The table below lists the formation energy, volume per atom and lattice parameter b of 11 crystals of space group P2_1/m that contain tellurium, as calculated with r2SCAN+D3(BJ) in VASP. Unlike the other columns, the mean atomic mass comes from the formula of each crystal rather than from the calculations.

\begin{tabular}{lrrrr}
\hline
crystal & formation energy (eV/atom) & mean atomic mass (u) & volume per atom (Å³) & b (Å) \\
\hline
BiSbTe2Se & -0.27 & 133.0 & 32.01 & 4.247 \\
Sb4Te3S3 & -0.21 & 96.6 & 29.33 & 4.044 \\
ZrTe3 & -0.84 & 118.5 & 29.31 & 3.933 \\
HfTeSe & -1.27 & 128.4 & 28.46 & 3.862 \\
ZrTe2S & -1.02 & 94.6 & 25.77 & 3.830 \\
NbBiTe4 & -0.21 & 135.4 & 30.04 & 3.732 \\
TiTeSe & -1.06 & 84.8 & 24.72 & 3.651 \\
MoTe2 & -0.29 & 117.0 & 25.64 & 3.501 \\
WMoTe4 & -0.20 & 131.7 & 25.90 & 3.498 \\
ReMoTe4 & -0.14 & 132.1 & 25.57 & 3.467 \\
W2Te3Se & -0.23 & 138.2 & 24.94 & 3.436 \\
\hline
\end{tabular}

Among all entries, BiSbTe2Se shows the largest volume per atom and TiTeSe the smallest volume per atom, with values of 32.01 Å³ and 24.72 Å³ respectively. Across the table, crystals with a larger volume per atom mostly have a larger lattice parameter b as well, although the link is not strict. The comparison between NbBiTe4 and ZrTe3 departs from this pattern, since NbBiTe4 has the larger volume per atom, 30.04 Å³ against 29.31 Å³, while its lattice parameter b is smaller, 3.732 Å against 3.933 Å. The comparison of WMoTe4 with TiTeSe gives another exception. Although the volume per atom of WMoTe4 is larger at 25.90 Å³, against 24.72 Å³ for TiTeSe, its lattice parameter b of 3.498 Å is smaller than the 3.651 Å found for TiTeSe. If the crystals that contain molybdenum are taken separately, their 3 values of volume per atom average 25.70 Å³, whereas the others average 28.07 Å³.